Included here are 6 point defects in crystals that contain phosphorus, each with its gap between filled and empty levels, defect formation energy and maximum atomic spin moment. The calculations were carried out in Quantum ESPRESSO at the PBE+D3(BJ) level.

```
crystal      crystal structure                                     defect  gap between filled and empty levels (eV)  defect formation energy (eV)  max. spin moment of an atom (μB)
PI3                        R-3                I vacancy, cell of 31 atoms                                      0.71                          1.81                              0.39
AlBPN                    P-6m2          B-on-P antisite, cell of 48 atoms                                      0.00                          2.23                              0.01
AlB3P2N2                    Cm  B vacancy (site 1 of 3), cell of 31 atoms                                      0.26                          2.67                              0.13
AlPS4                     P222  P vacancy (site 1 of 2), cell of 23 atoms                                      0.00                          4.02                              0.09
Al2GaB3P3N3              P-62m                P vacancy, cell of 35 atoms                                      0.00                          6.17                              0.07
GaBPN                    P-6m2                P vacancy, cell of 35 atoms                                      0.00                          6.37                              0.08
```

As a rule, though not without exception, a higher defect formation energy is accompanied by a smaller gap between filled and empty levels in this set. The B vacancy in AlB3P2N2 and the B-on-P antisite in AlBPN go against this tendency. The defect formation energy of the B vacancy in AlB3P2N2 is higher (2.67 eV compared with 2.23 eV), but its gap between filled and empty levels, at 0.26 eV, is larger than the 0.00 eV of the B-on-P antisite in AlBPN. Of the crystals listed, the I vacancy in PI3 has the lowest defect formation energy (1.81 eV) and the P vacancy in GaBPN the highest (6.37 eV).

Defect energies are given for neutral defects, with atoms exchanged with the pure elements.